# Table of band gaps for crystals with the rock-salt structure

For 11 crystals with the rock-salt structure, the table gives the band gaps as calculated with G0W0@PBE in VASP 6.6.1. The calculations start from crystal structures that PBE has already relaxed. The mean atomic mass does not come from the calculations. It follows from the formula.

```
crystal  mean atomic mass (u)  band gap (eV)
LiF                        13           13.1
BeO                        13           10.7
LiCl                       21            8.9
RbCl                       60            7.7
LiBr                       43            7.1
AlN                        20            6.0
LiI                        67            6.0
TlI                       166            3.3
BaTe                      132            2.7
MgTe                       76            1.2
GeTe                      100            0.3
```

LiF has the largest band gap in the table, 13.1 eV, and GeTe has the smallest band gap, 0.3 eV. On the whole, the crystals with the larger band gap have the lower mean atomic mass. RbCl and AlN break the tendency. The band gap is larger for RbCl (7.7 eV, against 6.0 eV), while the mean atomic mass is higher for RbCl (60 u, against 20 u). Down the group, the band gap goes down steadily: LiF 13.1 eV, LiCl 8.9 eV, LiBr 7.1 eV, LiI 6.0 eV.